### Bulk modulus and mean nearest-neighbour distance of crystals that contain germanium

The table lists 18 crystals that contain germanium with their bulk modulus and mean nearest-neighbour distance. Every value comes from my PET-OMAD-S calculations in UPET.

```
crystal         structure  bulk modulus (GPa)  mean nearest-neighbour distance (Å)
Ge3SnTe4             C2/m               46.89                                 2.97
Ge2SnPbBi4Te10         P1               30.49                                 2.95
SrMg2InGe            I4mm               41.33                                 2.87
Mg8GeSn3            Pm-3m               39.94                                 2.84
Y2Al2SiGe            Amm2               85.64                                 2.74
Zr2Ge2SeS            P4mm              114.82                                 2.68
SrPdGe3              I4mm               75.40                                 2.65
Ge5Sn2S7             C2/m               57.23                                 2.61
Ti2WSi3Ge3             C2              151.31                                 2.57
Pt6SiGeSn             P-6              199.32                                 2.51
SrGeTeS6            P-31c               49.35                                 2.45
SiGe2                C2/m               70.92                                 2.38
LiBe2SiGe          P4/nmm               73.97                                 2.36
Ta6AlGeC4           P-6m2              215.38                                 2.28
Si2Ge2C                Cm              107.61                                 2.13
SiGeSnPb2C3            P1               95.91                                 2.10
SiGe5N8              R-3m              239.96                                 1.90
Si4GeC5              P3m1              206.11                                 1.89
```

As far as I can see, bulk modulus tends to drop as mean nearest-neighbour distance rises in this set. I'd point out Zr2Ge2SeS and SiGe2 as a counterexample. Zr2Ge2SeS has a mean nearest-neighbour distance of 2.68 Å and SiGe2 one of 2.38 Å, while their bulk moduli are 114.82 GPa and 70.92 GPa, so the bulk modulus of Zr2Ge2SeS is higher.

I see this again for Y2Al2SiGe against SrGeTeS6. The values of 2.74 Å and 2.45 Å make Y2Al2SiGe the one with the larger mean nearest-neighbour distance, whereas its bulk modulus, at 85.64 GPa, is higher than the value for SrGeTeS6, 49.35 GPa. Ge5Sn2S7 and Ti2WSi3Ge3 have nearly the same mean nearest-neighbour distance (2.61 Å and 2.57 Å), but their bulk moduli differ clearly: 57.23 GPa and 151.31 GPa. SiGe5N8 comes out on top in bulk modulus at 239.96 GPa, while Ge2SnPbBi4Te10 sits at the bottom with 30.49 GPa. For the 3 crystals that contain tellurium I get a mean bulk modulus of 42.24 GPa, against 118.32 GPa for all the others.